**Calculated maximum shift of a host atom, outward shift of the neighbours and defect formation energy of silicon vacancies**

The table below lists the maximum shift of a host atom, outward shift of the neighbours and defect formation energy of 12 silicon vacancies, calculated with PBEsol in GPAW 26.7.0.

| crystal | crystal structure | defect | max. shift of a host atom (Å) | mean outward shift of neighbours (Å) | defect formation energy (eV) |
|---|---|---|---|---|---|
| SiGe3 | R3m | Si vacancy, cell of 27 atoms | 0.57 | -0.4 | 2.65 |
| SiGeO4 | P-42_1m | Si vacancy, cell of 23 atoms | 0.13 | 0.1 | 14.39 |
| Si3Ge | Pm | Si vacancy (site 3 of 9), cell of 23 atoms | 0.31 | -0.1 | 2.71 |
| TaSi2 | P6_222 | Si vacancy, cell of 26 atoms | 0.12 | 0.0 | 1.64 |
| Si3GeO8 | Pmmm | Si vacancy (site 2 of 3), cell of 35 atoms | 0.13 | 0.1 | 14.25 |
| Si14GePb | P-42m | Si vacancy (site 3 of 5), cell of 31 atoms | 0.56 | -0.3 | 2.66 |
| Si3Ge4Sn | Pmm2 | Si vacancy (site 2 of 2), cell of 31 atoms | 0.48 | -0.3 | 2.31 |
| Si4Ge5Sn | Imm2 | Si vacancy (site 3 of 4), cell of 29 atoms | 0.34 | -0.3 | 2.59 |
| Si5Ge2C3 | C2 | Si vacancy (site 2 of 3), cell of 29 atoms | 1.01 | 0.6 | 3.66 |
| CaSi2 | R-3m | Si vacancy (site 1 of 2), cell of 23 atoms | 0.47 | -0.4 | 0.78 |
| Si7Ge | R3m | Si vacancy (site 2 of 7), cell of 31 atoms | 0.41 | -0.1 | 3.11 |
| Si4SnC5 | R3m | Si vacancy (site 2 of 4), cell of 39 atoms | 0.29 | 0.2 | 7.08 |

The highest defect formation energy in the table belongs to the Si vacancy in SiGeO4, with 14.39 eV. At the other end of the range lies the Si vacancy in CaSi2, with 0.78 eV. The data suggest a general tendency: where the outward shift of the neighbours is larger, the defect formation energy is usually higher too. One departure from the trend concerns the Si vacancy in TaSi2 and the Si vacancy in Si14GePb. With 0.0 Å against -0.3 Å, the Si vacancy in TaSi2 has the larger outward shift of the neighbours, but its defect formation energy (1.64 eV) is lower than that of the Si vacancy in Si14GePb (2.66 eV).

Defect energies are given for neutral defects, taking the pure elements as the source and sink of exchanged atoms.